Values of density of states near the Fermi level and mean nearest-neighbour distance calculated for crystals of space group Immm

The density of states near the Fermi level and mean nearest-neighbour distance reported here for 8 crystals of space group Immm are calculated values. They were obtained with SIESTA, using PBE. Unlike the other columns, the mean atomic mass is not obtained from the calculations but from the formula of each crystal.

| crystal | DOS within 0.2 eV of the Fermi level (states/eV per atom) | mean atomic mass (u) | mean nearest-neighbour distance (Å) |
|---|---|---|---|
| Pt2Rh | 2.01 | 164 | 2.7558 |
| CoIr2Si6 | 0.35 | 68 | 2.3676 |
| InCoAu2Sn2 | 0.81 | 134 | 2.7867 |
| Zn3FeC4 | 0.31 | 38 | 1.7892 |
| CrNi2 | 0.96 | 56 | 2.4628 |
| ZrHf2C3 | 0.14 | 81 | 2.3310 |
| GaSb | 0.41 | 96 | 2.9046 |
| NiIr2Si6 | 0.25 | 68 | 2.4011 |

- Where the mean nearest-neighbour distance is larger, the mean atomic mass is mostly higher too.
- An exception to this trend is CrNi2: its mean nearest-neighbour distance is larger than that of ZrHf2C3 (2.4628 Å vs 2.3310 Å), yet its mean atomic mass is lower (56 u vs 81 u).
- The tendency is also not followed by GaSb and Pt2Rh. A larger mean nearest-neighbour distance is computed for GaSb (2.9046 Å) than for Pt2Rh (2.7558 Å), whereas the mean atomic mass of GaSb, 96 u, is lower than that of Pt2Rh, 164 u.
- The mean nearest-neighbour distance ranges from 1.7892 Å for Zn3FeC4 to 2.9046 Å for GaSb.